## Computed mean nearest-neighbour distance, minimum direct gap and effective electron mass for crystals that contain lithium

The table covers 10 crystals that contain lithium. Each row gives the mean nearest-neighbour distance, minimum direct gap and effective electron mass as calculated with PBE in VASP.

<table>
<tr><th>crystal</th><th>structure</th><th>mean nearest-neighbour distance (Å)</th><th>minimum direct gap (eV)</th><th>electron mass (mₑ)</th></tr>
<tr><td>NaLi4F5</td><td>R-3m</td><td>2.0816</td><td>7.47</td><td>0.962</td></tr>
<tr><td>LiYF4</td><td>R-3m</td><td>2.2490</td><td>6.87</td><td>0.615</td></tr>
<tr><td>LiAsF6</td><td>R-3</td><td>1.8097</td><td>5.02</td><td>1.276</td></tr>
<tr><td>NaLi7O4</td><td>P-43m</td><td>2.0392</td><td>4.44</td><td>0.624</td></tr>
<tr><td>LiI</td><td>NiAs type</td><td>3.0041</td><td>4.26</td><td>0.299</td></tr>
<tr><td>Sr2Li2Mg2O5</td><td>P-3m1</td><td>2.2269</td><td>3.63</td><td>0.807</td></tr>
<tr><td>CsRbLi4I6</td><td>C2/m</td><td>2.9998</td><td>3.62</td><td>0.321</td></tr>
<tr><td>LiYHf2O6</td><td>P4/mmm</td><td>2.1885</td><td>3.36</td><td>0.511</td></tr>
<tr><td>LiBS2</td><td>I-42d</td><td>2.0626</td><td>2.51</td><td>0.430</td></tr>
<tr><td>K2Li2GeSe4</td><td>Fddd</td><td>2.6446</td><td>1.34</td><td>0.246</td></tr>
</table>

LiAsF6 sits at the low end with a mean nearest-neighbour distance of 1.8097 Å, and LiI at the high end with 3.0041 Å. There is a tendency for the effective electron mass to be smaller where the mean nearest-neighbour distance is larger. Compare Sr2Li2Mg2O5 with LiBS2: at 2.2269 Å against 2.0626 Å, the mean nearest-neighbour distance of Sr2Li2Mg2O5 is larger, while its effective electron mass of 0.807 mₑ is larger than the 0.430 mₑ of LiBS2. The trend also fails for NaLi4F5 and NaLi7O4. For NaLi4F5 the mean nearest-neighbour distance is 2.0816 Å, against 2.0392 Å for NaLi7O4, so its mean nearest-neighbour distance is larger. Its effective electron mass, however, is larger: 0.962 mₑ compared with 0.624 mₑ. Compare NaLi4F5 and LiBS2: almost equal in mean nearest-neighbour distance (2.0816 Å vs. 2.0626 Å), yet the effective electron mass differs clearly (0.962 mₑ vs. 0.430 mₑ).